## Calculated minimum direct gap, Young's modulus and transverse speed of sound of crystals that contain germanium

For each of 9 crystals that contain germanium, the table shows the minimum direct gap, Young's modulus and transverse speed of sound. These figures were computed with PBE, using GPAW 26.7.0.

<table>
<tr><th>crystal</th><th>structure</th><th>minimum direct gap (eV)</th><th>Young's modulus (GPa)</th><th>transverse speed of sound (km/s)</th></tr>
<tr><td>Ge2Se3S</td><td>C2</td><td>1.8</td><td>27.3</td><td>1.665</td></tr>
<tr><td>KNaGeF6</td><td>F-43m</td><td>5.7</td><td>42.8</td><td>2.401</td></tr>
<tr><td>GeSnTeS</td><td>Cm</td><td>0.4</td><td>47.8</td><td>1.907</td></tr>
<tr><td>GeSe</td><td>R3m</td><td>0.5</td><td>61.5</td><td>2.169</td></tr>
<tr><td>Mg2Ge</td><td>antifluorite</td><td>1.0</td><td>97.8</td><td>3.699</td></tr>
<tr><td>GeTe</td><td>rock salt</td><td>0.4</td><td>97.8</td><td>2.602</td></tr>
<tr><td>Si7Ge</td><td>P-4m2</td><td>0.7</td><td>146.8</td><td>4.757</td></tr>
<tr><td>HfGeO4</td><td>I-4m2</td><td>3.0</td><td>160.4</td><td>2.947</td></tr>
<tr><td>ZrGeO4</td><td>Pmn2_1</td><td>1.8</td><td>265.7</td><td>4.323</td></tr>
</table>

Sorted by minimum direct gap, the crystals show no orderly pattern in their transverse speeds of sound.